# Crystals of three elements: mean nearest-neighbour distance and formation energy

Calculations with MACE-MPA-0 in MACE gave the mean nearest-neighbour distance and formation energy of 8 crystals of three elements, which are collected in the table. The column for mean atomic mass is obtained from the formula of each crystal and not from the calculations.

```
crystal            mean nearest-neighbour distance (Å)  mean atomic mass (u)  formation energy (eV/atom)
YAsO4 (I4_1/amd)                                1.8240                    38                      -2.539
Li8SO3 (P-42m)                                  1.8615                    11                      -1.484
Ta3Nb5N8 (P-6m2)                                2.2226                    70                      -1.091
Ce3HfO8 (P4/mmm)                                2.3079                    61                      -3.595
Li3SbS4 (I-43m)                                 2.5164                    34                      -0.706
FeNi2Pt (Pmmm)                                  2.5310                    92                      -0.100
TaWMo2 (P2/m)                                   2.7554                   139                      -0.091
TmLuIn2 (Heusler)                               3.2210                   143                      -0.417
```

In general, the mean nearest-neighbour distance is larger where the mean atomic mass is higher. One departure from this concerns Ta3Nb5N8 and Li3SbS4. Although the mean atomic mass of Ta3Nb5N8 is higher, at 70 u against 34 u, its mean nearest-neighbour distance is smaller, at 2.2226 Å against 2.5164 Å. Of all entries, TmLuIn2 has the largest mean nearest-neighbour distance (3.2210 Å) and YAsO4 the smallest (1.8240 Å).